**Band gaps in crystals of space group Pm that contain nitrogen**

Calculations with WC in GPAW gave the band gaps of 11 crystals of space group Pm that contain nitrogen. The table shows the results. A separate relaxation with PBEsol gave the crystal structures used here. Unlike the other columns, the mean atomic mass is not computed. It is fixed by the formula. Band gaps calculated with WC are usually smaller than measured ones.

| crystal | mean atomic mass (u) | band gap (eV) |
|---|---|---|
| Al2Ga2PN3 | 33.30 | 0.310 |
| Sc4AlInN6 | 33.81 | 0.846 |
| Al2Ga2AsN3 | 38.79 | 0.000 |
| GaIn3N4 | 58.78 | 0.000 |
| Al2In2PN3 | 44.57 | 0.000 |
| Sc2ZnSnN4 | 41.25 | 0.791 |
| YAl2GaN4 | 33.58 | 2.067 |
| ZrHf2BCN | 80.84 | 0.000 |
| Al2GaSbN4 | 37.68 | 0.000 |
| Al2GaInN4 | 36.82 | 1.651 |
| GeSn5N8 | 55.59 | 0.243 |

The mean atomic mass of Sc4AlInN6 (33.81 u) is close to that of YAl2GaN4 (33.58 u). The band gap is not. It is 0.846 eV for Sc4AlInN6 and 2.067 eV for YAl2GaN4. The band gap tends to fall as the mean atomic mass rises. When the mean atomic mass is higher, the band gap is mostly smaller. Al2GaInN4 and Al2Ga2PN3 break the pattern. The mean atomic mass is 36.82 u for Al2GaInN4 and 33.30 u for Al2Ga2PN3. The band gap is 1.651 eV for Al2GaInN4 and 0.310 eV for Al2Ga2PN3, so that of Al2GaInN4 is larger. This is not the only exception. For GeSn5N8 and Al2Ga2AsN3, the mean atomic mass is 55.59 u and 38.79 u, so GeSn5N8 has the higher mean atomic mass. The band gap is 0.243 eV for GeSn5N8 and 0.000 eV for Al2Ga2AsN3, so the band gap of GeSn5N8 is larger.